**Crystals that contain palladium: formation energy and volume per atom**

Here are calculated values for 14 crystals that contain palladium, covering formation energy and volume per atom, obtained with MACE-MPA-0 using MACE 0.3.16.

| crystal | structure | formation energy (eV/atom) | volume per atom (Å³) |
|---|---|---|---|
| NiPdB | P4/nbm | -0.1505 | 10.536 |
| PdPt5Ge3 | Amm2 | -0.3981 | 15.725 |
| PdRuOs4 | Cmme | 0.5903 | 14.908 |
| TiPd5 | F-43m | -0.1620 | 16.404 |
| Ni3PdSi4 | Amm2 | -0.4363 | 12.172 |
| ThPd2H2 | P6/mmm | -0.5548 | 13.603 |
| Ni3PdGe4 | Pm | -0.3262 | 14.425 |
| Pd3IrSi4 | Pm | -0.5898 | 14.729 |
| CoPdRu2Si8 | R3m | -0.3030 | 14.897 |
| Ti7PdSi8 | Pm | -0.6779 | 14.741 |
| FeCo2NiPd4 | Pm | 0.0313 | 13.574 |
| NiAuPd2Ge2 | P-6m2 | -0.1807 | 15.317 |
| PdPt3Ir2Si3 | Amm2 | -0.5006 | 14.479 |
| Fe3Co3Ni2Pd | P31m | 0.0441 | 11.912 |

The formation energy spans from -0.6779 eV/atom for Ti7PdSi8 up to 0.5903 eV/atom for PdRuOs4. The volume per atom does not follow the formation energy in any clear way in this set. Taking only the 5 crystals that contain silicon, the average formation energy is -0.5015 eV/atom, compared with -0.1230 eV/atom for those that do not.